### Calculated density, c-axis lattice thermal conductivity at 300 K and mean nearest-neighbour distance for crystals that contain aluminium

Below you will find 6 crystals that contain aluminium. Their density, c-axis lattice thermal conductivity at 300 K and mean nearest-neighbour distance were calculated with r2SCAN, and the unnamed code was the program used. The column with the mean atomic mass is worked out from the formula and is not an output of the calculations.

| crystal | mean atomic mass (u) | density (g/cm³) | c-axis lattice thermal conductivity at 300 K (W/(m K)) | mean nearest-neighbour distance (Å) |
|---|---|---|---|---|
| AlIn5Sb3As3 (P3m1) | 99 | 5.35 | 6 | 2.6696 |
| Al3GaIn2N6 (P3m1) | 39 | 5.26 | 27 | 1.9314 |
| AlGa2In2As5 (I-4m2) | 77 | 5.13 | 13 | 2.5025 |
| AlGa7N8 (P3m1) | 39 | 5.79 | 139 | 1.9265 |
| GaAl3N4 (P6_3mc) | 26 | 4.03 | 129 | 1.8952 |
| AlGa2In2Sb5 (I-4m2) | 100 | 5.31 | 10 | 2.7074 |

As a general pattern, the mean atomic mass tends to be higher where the mean nearest-neighbour distance is larger. Some crystals may not follow it.

Calculations of this kind do not tell us whether all of these crystals can be made, and some of them exist only on paper.